This page collects the calculated formation energy and degree of spin polarisation near the Fermi level of 15 crystals that contain cobalt, obtained with r2SCAN in GPAW.

| crystal | structure | formation energy (eV/atom) | degree of spin polarisation (%) |
|---|---|---|---|
| CoRu | CsCl type | 0.18 | 47.37 |
| CoRu3 | Pmm2 | 0.13 | 1.19 |
| CoCu | NiAs type | 0.11 | 45.78 |
| AlCoNi | half-Heusler | 0.07 | 71.99 |
| Co5IrWMo | Amm2 | 0.01 | 13.17 |
| Co7Ni | Pmm2 | -0.02 | 68.65 |
| Co6NiPt | P-6m2 | -0.07 | 53.14 |
| Fe3Co3Pt2 | P-4m2 | -0.18 | 59.34 |
| Fe3Co2Pt | P-3m1 | -0.19 | 70.82 |
| FeCoPdPt | Pmmm | -0.20 | 47.65 |
| ScFeCo | Imma | -0.30 | 33.52 |
| LuInCo2 | Pmma | -0.31 | 35.82 |
| MgCoPI | Pmm2 | -0.36 | 50.92 |
| TiCo | CsCl type | -0.43 | 65.87 |
| AlCo | CsCl type | -0.54 | 57.59 |

The highest formation energy belongs to CoRu at 0.18 eV/atom, the lowest formation energy to AlCo at -0.54 eV/atom. In this table, degree of spin polarisation near the Fermi level and formation energy show no clear relation. With 47.37 % and 47.65 %, CoRu and FeCoPdPt are close in degree of spin polarisation near the Fermi level, while their formation energy is clearly apart (0.18 eV/atom and -0.20 eV/atom).